Listed here are 16 crystals that contain gallium together with their transverse speed of sound, density and Poisson's ratio, which were obtained from PET-OMAD-S calculations in UPET.

| crystal | transverse speed of sound (km/s) | density (g/cm³) | Poisson's ratio |
|---|---|---|---|
| LiGaTe2 (I-42d) | 1.565 | 4.7 | 0.318 |
| LiGaSe2 (I-42d) | 1.971 | 4.2 | 0.308 |
| AlGaIn2Sb4 (P-42m) | 2.085 | 5.3 | 0.275 |
| GaIn3As4 (P-4m2) | 2.154 | 5.5 | 0.294 |
| Ga2In3As5 (Cm) | 2.264 | 5.5 | 0.285 |
| Ta3Nb3GaPt (R-3) | 2.380 | 13.4 | 0.319 |
| AlGa2In2As5 (R3m) | 2.421 | 5.1 | 0.282 |
| AlGa3Sb2As2 (Cmm2) | 2.523 | 5.1 | 0.253 |
| Ga2SbP (I-42d) | 2.699 | 5.1 | 0.255 |
| Al2GaSbAs2 (P3m1) | 2.705 | 4.4 | 0.269 |
| Ga3As2P (I-4m2) | 2.787 | 5.0 | 0.263 |
| AlGa7As6N2 (R3) | 2.840 | 5.7 | 0.247 |
| GaInO3 (P6_3/mmc) | 3.370 | 6.7 | 0.314 |
| Ba2TaGaO6 (P4/mmm) | 3.518 | 7.8 | 0.238 |
| Ti3GaC2 (P6_3/mmc) | 4.617 | 5.4 | 0.207 |
| Al3GaInB3N8 (Pm) | 5.118 | 4.6 | 0.272 |

The lowest density is found for LiGaSe2 (4.2 g/cm³), the highest density for Ta3Nb3GaPt (13.4 g/cm³). Here the density and the transverse speed of sound appear to be largely unrelated. Despite nearly equal density (5.3 g/cm³ for AlGaIn2Sb4, 5.4 g/cm³ for Ti3GaC2), these two crystals differ clearly in transverse speed of sound (2.085 km/s and 4.617 km/s).